Computed density and volume per atom in crystals that contain aluminium

The density and volume per atom shown below were computed for 13 crystals that contain aluminium using PET-OMat-S in UPET 0.3.1. Unlike the other columns, the mean atomic mass is fixed by the formula and needs no calculation.

| crystal | density (g/cm³) | volume per atom (Å³) | mean atomic mass (u) |
|---|---|---|---|
| Ti2Al5Ag (Amm2) | 4.37 | 16.065 | 42.31 |
| ZrAl8 (I4/mmm) | 3.30 | 17.145 | 34.12 |
| AlIn3As3P (R3m) | 4.78 | 27.216 | 78.40 |
| Al6Pt6W (Cm) | 11.85 | 16.339 | 116.63 |
| Al4GaInP6 (P3m1) | 3.05 | 21.730 | 39.86 |
| AlGa7Pt4 (Amm2) | 9.93 | 18.044 | 107.95 |
| Al5AsP4 (I-4) | 2.59 | 21.373 | 33.37 |
| AlGaIn2Se6 (R3) | 5.50 | 24.138 | 80.02 |
| AlMoN2 (P6_3/mmc) | 6.62 | 9.465 | 37.74 |
| ScAlN2 (Pna2_1) | 3.36 | 12.355 | 24.99 |
| YZr2Al3Ni3 (Imm2) | 5.85 | 16.662 | 58.71 |
| Li2AlInW4O16 (C2) | 6.97 | 11.386 | 47.79 |
| PrYAl4 (F-43m) | 4.40 | 21.230 | 56.29 |

A higher density generally goes along with a higher mean atomic mass in this set. Not every pair follows this pattern. Although AlMoN2 has a higher density than PrYAl4, 6.62 g/cm³ versus 4.40 g/cm³, its mean atomic mass of 37.74 u is lower than that of PrYAl4, which is 56.29 u. Although the atoms of PrYAl4 are heavier, it is the less dense of the two because they take up more room, with a volume per atom of 21.230 Å³ against 9.465 Å³ for AlMoN2. Since density is the mean atomic mass divided by the volume per atom, this larger volume accounts for the result. The density ranges from 2.59 g/cm³ for Al5AsP4 to 11.85 g/cm³ for Al6Pt6W. If we separate the 3 crystals that contain phosphorus from the rest, their mean density is 3.47 g/cm³, against 6.21 g/cm³ for the others.